# Gap between filled and empty levels and defect formation energy across fluorine interstitials in crystals that contain oxygen

Table of gap between filled and empty levels and defect formation energy for 15 fluorine interstitials in crystals that contain oxygen. The calculations were done in Quantum ESPRESSO 7.5 with PBEsol.

| crystal | crystal structure | defect | gap between filled and empty levels (eV) | defect formation energy (eV) |
|---|---|---|---|---|
| MgZnSi2O6 | R3 | F interstitial, cell of 41 atoms | 1.34 | 2.13 |
| MgO | rock salt | F interstitial, cell of 33 atoms | 1.27 | 2.36 |
| BeO | wurtzite | F interstitial, cell of 37 atoms | 1.15 | 3.96 |
| K3Ta2NbO9 | P4/mmm | F interstitial, cell of 31 atoms | 1.10 | 0.81 |
| ScNb2InO8 | P2 | F interstitial, cell of 25 atoms | 1.00 | 0.55 |
| Li2HfMoO6 | R3 | F interstitial, cell of 41 atoms | 0.92 | -0.30 |
| GeO2 | P3_221 | F interstitial, cell of 28 atoms | 0.83 | 0.43 |
| CrGaO3 | R32 | F interstitial, cell of 41 atoms | 0.81 | 0.30 |
| SiGeO4 | P2_1 | F interstitial, cell of 25 atoms | 0.58 | 0.35 |
| Mg2VBO6 | R3 | F interstitial, cell of 41 atoms | 0.42 | 0.39 |
| ZnCdO2 | P3m1 | F interstitial, cell of 37 atoms | 0.00 | -0.91 |
| Cu2O | Pn-3m | F interstitial, cell of 25 atoms | 0.00 | -1.72 |
| MgZnO2 | P3m1 | F interstitial, cell of 37 atoms | 0.00 | -0.45 |
| GaIn3O6 | R3 | F interstitial, cell of 41 atoms | 0.00 | 0.79 |
| Zr3HfO8 | Pmm2 | F interstitial, cell of 25 atoms | 0.00 | 0.77 |

Roughly speaking, defect formation energy follows gap between filled and empty levels: a larger gap between filled and empty levels mostly goes with a higher defect formation energy. The F interstitial in Li2HfMoO6 and the F interstitial in GaIn3O6 don't fit this. The gap between filled and empty levels of the F interstitial in Li2HfMoO6 is larger (0.92 eV vs. 0.00 eV), but its defect formation energy of -0.30 eV is lower than the 0.79 eV of the F interstitial in GaIn3O6.